## Band gap, formation energy and volume per atom of crystals that contain scandium

Here we report the band gap, formation energy and volume per atom for 9 crystals that contain scandium, all calculated with PBEsol using the unnamed plane-wave code.

| crystal | structure | band gap (eV) | formation energy (eV/atom) | volume per atom (Å³) |
|---|---|---|---|---|
| Sc2InN3 | P2_1/m | 1.20 | -1.2880 | 11.6 |
| Sc2GaN3 | P-6m2 | 0.84 | -1.3374 | 12.4 |
| YSc7In4N12 | I4mm | 0.30 | -1.2456 | 11.9 |
| Sc2In2As3N | I4/mmm | 0.00 | -0.5420 | 19.4 |
| ScZnPd | Cmcm | 0.00 | -0.7201 | 16.7 |
| Sc2CO | R-3m | 0.00 | -1.9924 | 11.7 |
| ScGeBiTe4 | I-4m2 | 0.00 | -0.4097 | 30.6 |
| LaScP | I4/mmm | 0.00 | -1.0938 | 22.6 |
| YSc8Ga2BiN12 | C2/m | 0.00 | -1.3647 | 11.6 |

The formation energy and the volume per atom tend to rise together: a higher formation energy usually comes with a larger volume per atom. Compare Sc2InN3 with Sc2CO: Sc2InN3 has a higher formation energy (-1.2880 eV/atom against -1.9924 eV/atom), and still its volume per atom is smaller (11.6 Å³ against 11.7 Å³).